# Crystals that contain sulfur: calculated minimum direct gaps

This table contains 9 crystals that contain sulfur. Their minimum direct gaps were computed in the unnamed code with r2SCAN. All calculations were performed on structures previously relaxed with PBE+D3(BJ). The mean atomic mass in the table is not a result of the calculations but follows from the formula.

| crystal | structure | minimum direct gap (eV) | mean atomic mass (u) |
|---|---|---|---|
| W2Se3S | P-3m1 | 1.061 | 106.11 |
| Hf2Se3S | C2/m | 0.705 | 104.33 |
| W2SeS3 | P3m1 | 1.554 | 90.47 |
| IrS2 | Pnma | 0.726 | 85.45 |
| SnSeS | C2/m | 1.267 | 76.58 |
| Sn4Se3S5 | Pm | 1.200 | 72.67 |
| HfSnS4 | P-3m1 | 1.961 | 70.91 |
| SnS2 | P6_3mc | 1.747 | 60.94 |
| LiLaSO | P4/nmm | 3.668 | 48.48 |

A tendency is seen for the mean atomic mass to fall as the minimum direct gap rises: a larger minimum direct gap mostly goes with a lower mean atomic mass. Against the trend, a larger minimum direct gap is found for W2SeS3 than for Sn4Se3S5 (1.554 eV and 1.200 eV), whereas the mean atomic mass of W2SeS3 is higher: 90.47 u, compared with 72.67 u. The largest minimum direct gap in the table is found for LiLaSO (3.668 eV), the smallest for Hf2Se3S (0.705 eV).